The table lists the density of states near the Fermi level and defect formation energy of 13 point defects in crystals that contain hafnium, calculated with PBEsol in VASP.

| crystal | crystal structure | defect | DOS within 0.4 eV of the Fermi level (states/eV per atom) | defect formation energy (eV) |
|---|---|---|---|---|
| ZrHfC2 | R-3m | Hf vacancy, cell of 31 atoms | 0.291 | 10.00 |
| Hf2CN | P2/m | Hf vacancy (site 1 of 4), cell of 23 atoms | 0.145 | 5.81 |
| HfTi3C2N2 | Pmmm | Ti vacancy (next to 2 C and 4 N), cell of 31 atoms | 0.249 | 5.43 |
| HfTiSi4 | Amm2 | Si-on-Ti antisite, cell of 30 atoms | 0.270 | 4.12 |
| HfTi3N4 | R-3m | Ti vacancy (site 2 of 2), cell of 31 atoms | 0.367 | 3.98 |
| YHfFe4 | F-43m | Y vacancy, cell of 23 atoms | 0.993 | 2.95 |
| Zr2HfMoB8 | Pmmm | Mo-on-Zr antisite (site 1 of 2), cell of 24 atoms | 0.322 | 2.33 |
| HfMo2 | cubic Laves | Mo-on-Hf antisite, cell of 24 atoms | 0.638 | 1.90 |
| HfNbCN | R3m | C-on-N antisite, cell of 28 atoms | 0.303 | 1.56 |
| Hf4TaC5 | I4/m | Ta-on-Hf antisite, cell of 30 atoms | 0.205 | 0.64 |
| Zr2Hf3N5 | R-3m | Hf-on-Zr antisite, cell of 30 atoms | 0.302 | −0.02 |
| HfTi2CN2 | I4/mmm | Ti-on-Hf antisite, cell of 30 atoms | 0.340 | −0.21 |
| Hf2SiGeTe2 | P-4m2 | O interstitial, cell of 25 atoms | 0.198 | −2.46 |

Values of density of states near the Fermi level range from 0.145 states/eV per atom for the Hf vacancy in Hf2CN to 0.993 states/eV per atom for the Y vacancy in YHfFe4. The data show no evident relation between the defect formation energy and the density of states near the Fermi level.